Listed below are the maximum gap near the Fermi level and maximum shift of a host atom of 15 point defects in crystals that contain cadmium, as calculated in the unnamed plane-wave code with PBEsol.

| crystal | crystal structure | defect | max. gap near the Fermi level (eV) | max. shift of a host atom (Å) |
|---|---|---|---|---|
| Cd3Hg3Te5S | Cm | Te vacancy (site 3 of 5), cell of 35 atoms | 0.4 | 1.466 |
| MgCdTe2 | R3m | Te vacancy (next to 1 Cd and 3 Mg), cell of 27 atoms | 1.6 | 1.177 |
| MgZn2CdS4 | P3m1 | S interstitial, +1.5% biaxial strain in the (0001) plane, cell of 33 atoms | 1.1 | 1.173 |
| Zn3Cd3Te4Se2 | P3m1 | Te vacancy (site 3 of 4), cell of 35 atoms | 0.2 | 0.959 |
| MgZnCd2S4 | P3m1 | S vacancy (next to 1 Mg and 3 Zn), cell of 31 atoms | 1.1 | 0.658 |
| CdHgSeS | Pmm2 | S-on-Hg antisite, cell of 32 atoms | 0.2 | 0.631 |
| ZnCd3S4 | P-42m | S vacancy, −0.5% biaxial strain in the (001) plane, cell of 31 atoms | 1.9 | 0.569 |
| Zn3CdO4 | P3m1 | O vacancy (site 2 of 4), cell of 31 atoms | 0.2 | 0.310 |
| Mg2ZnCdO4 | Pmm2 | O vacancy (site 1 of 4), cell of 31 atoms | 1.6 | 0.308 |
| Zn2Cd3TeS4 | I-4m2 | Zn vacancy, cell of 29 atoms | 1.1 | 0.271 |
| CdSO4 | Pmn2_1 | S-on-Cd antisite, cell of 24 atoms | 1.1 | 0.259 |
| SrCaCd4P4 | C2/m | Cd vacancy (site 1 of 2), cell of 29 atoms | 0.9 | 0.230 |
| MgCdSiSnO6 | R3 | Mg vacancy, cell of 69 atoms | 2.4 | 0.196 |
| TaGaCd2P4 | Pmm2 | Ga-on-Ta antisite, cell of 32 atoms | 0.3 | 0.123 |
| Cd2SeS | P-4m2 | S-on-Se antisite, cell of 32 atoms | 0.7 | 0.086 |

Among these crystals, the maximum shift of a host atom is largest for the Te vacancy in Cd3Hg3Te5S (1.466 Å) and smallest for the S-on-Se antisite in Cd2SeS (0.086 Å). For the crystals considered here, the maximum gap near the Fermi level and the maximum shift of a host atom vary largely independently of each other.